This table collects PBE results for the maximum zone-centre phonon frequency without LO shift, elastic constant C44 and Debye temperature of 9 crystals of space group P4/nmm. I performed the calculations with GPAW.

| crystal | max. phonon at Γ, no LO shift (cm⁻¹) | C44 (GPa) | elastic Debye temperature (K) |
|---|---|---|---|
| WSiAs | 437.1 | 93.1 | 374.16 |
| MoSiAs | 436.1 | 87.3 | 456.24 |
| ZrSiS | 343.9 | 85.6 | 538.74 |
| WO3 | 1006.9 | 54.8 | 492.09 |
| LiScCoH5 | 1816.2 | 29.4 | 582.57 |
| SrAgHSe | 843.9 | 28.6 | 250.74 |
| SrAgSeCl | 240.8 | 14.9 | 198.04 |
| NaLiTe | 351.7 | 14.3 | 228.40 |
| NaAgTe | 135.7 | 11.2 | 161.72 |

- In general, the Debye temperature is higher where the maximum zone-centre phonon frequency without LO shift is higher, although the trend is not strict.
- An exception: SrAgHSe has a higher maximum zone-centre phonon frequency without LO shift than ZrSiS (843.9 cm⁻¹ against 343.9 cm⁻¹), yet its Debye temperature of 250.74 K is lower than the 538.74 K of ZrSiS.
- I find the highest maximum zone-centre phonon frequency without LO shift for LiScCoH5 and the lowest for NaAgTe, at 1816.2 cm⁻¹ and 135.7 cm⁻¹ respectively.